## Change in volume per atom and distance to the site's neighbours of aluminium-doped crystals

Listed below are 12 aluminium-doped crystals together with their change in volume per atom and distance to the site's neighbours, each obtained from a PET-OMat-S calculation in UPET.

\begin{tabular}{lrrrr}
\hline
crystal & crystal structure & defect & change in volume (\%) & mean distance to neighbours (Å) \\
\hline
ZnCdSiGeO6 & R3 & Al-doped, cell of 40 atoms & -3.54 & 2.0638 \\
IrO2 & P4\_2/mnm & Al-doped, cell of 24 atoms & -2.00 & 1.9350 \\
InSb & wurtzite & Al-doped, cell of 36 atoms & -0.99 & 2.7355 \\
Ga2Pt & antifluorite & Al-doped, cell of 24 atoms & -0.39 & 2.5744 \\
RbZnF3 & cubic perovskite & Al-doped, cell of 40 atoms & -0.31 & 1.8598 \\
Ga5As3P2 & R3m & Al-doped, cell of 30 atoms & -0.08 & 2.4345 \\
Ga6Sb5As & Cm & Al-doped, cell of 36 atoms & 0.04 & 2.6999 \\
SiGe5N8 & Pm & Al-doped, cell of 28 atoms & 0.16 & 1.8684 \\
Si2GeSn & R3m & Al-doped, cell of 28 atoms & 0.65 & 2.5798 \\
CoNiSi4 & P4/mmm & Al-doped, −1\% biaxial strain in the (001) plane, cell of 24 atoms & 0.67 & 2.3714 \\
ZnCdSe2 & P3m1 & Al-doped, cell of 32 atoms & 0.78 & 2.4863 \\
Ni2SiO4 & spinel & Al-doped, cell of 28 atoms & 0.95 & 1.8054 \\
\hline
\end{tabular}

At 2.7355 Å, the distance to the site's neighbours of Al-doped InSb exceeds that of every other entry, and at 1.8054 Å, the distance to the site's neighbours of Al-doped Ni2SiO4 is below all the rest. In this table the change in volume per atom and the distance to the site's neighbours vary without any obvious connection to one another. The 3 crystals that contain oxygen have a mean distance to the site's neighbours of 1.9347 Å, against 2.4011 Å for the rest.